For 12 films that contain bismuth, the ionisation energy, minimum direct gap and electron affinity given below were calculated with HSE06 using VASP. A relaxation with PBEsol preceded these calculations and supplied the crystal structures.

| crystal | crystal structure | film | ionisation energy (eV) | minimum direct gap (eV) | electron affinity (eV) |
|---|---|---|---|---|---|
| BiAsO4(001) | I4_1/a | 11.6 Å | 8.172 | 4.09 | 4.3 |
| BiVO4(110) | I4_1/amd | 10.3 Å | 8.518 | 3.79 | 4.8 |
| Na2YBiS4(11-20) | – | 8 Å, Y at the surface | 5.501 | 3.57 | 2.0 |
| Bi2Sb2Te3S3(010) | Cm | 4.1 Å | 5.465 | 2.15 | 3.3 |
| B3BiSbAs(11-20) | P3m1 | 3.7 Å | 5.351 | 2.03 | 3.6 |
| Al2BiAs(11-20) | P3m1 | 8.5 Å | 5.020 | 1.62 | 3.5 |
| AgBiPI(11-20) | R3m | 4.1 Å | 4.952 | 1.55 | 3.6 |
| Li3Bi(0001) | P6_3/mmc | 8.5 Å | 3.301 | 1.42 | 1.9 |
| AgBiS2(11-20) | R-3m | 6.2 Å | 5.547 | 1.29 | 4.3 |
| Ge2BiSbTe5(010) | Cm | 6.1 Å | 4.629 | 0.89 | 3.7 |
| Cd2BiAs(010) | – | 8 Å, Bi at the surface | 4.316 | 0.82 | 3.6 |
| KMg3In2Bi3(100) | – | 7 Å, In at the surface | 4.716 | 0.50 | 4.2 |

BiAsO4(001) shows the largest minimum direct gap in the table (4.09 eV), while KMg3In2Bi3(100) shows the smallest minimum direct gap (0.50 eV). The ionisation energy and the minimum direct gap tend to rise together in this table. One departure from the trend concerns AgBiS2(11-20) and B3BiSbAs(11-20). The ionisation energy is 5.547 eV for AgBiS2(11-20) and 5.351 eV for B3BiSbAs(11-20), while the minimum direct gap is 1.29 eV and 2.03 eV respectively, so the minimum direct gap of AgBiS2(11-20) is smaller. Although their ionisation energy is almost equal (5.501 eV for Na2YBiS4(11-20), 5.547 eV for AgBiS2(11-20)), the two crystals differ markedly in minimum direct gap, with 3.57 eV and 1.29 eV.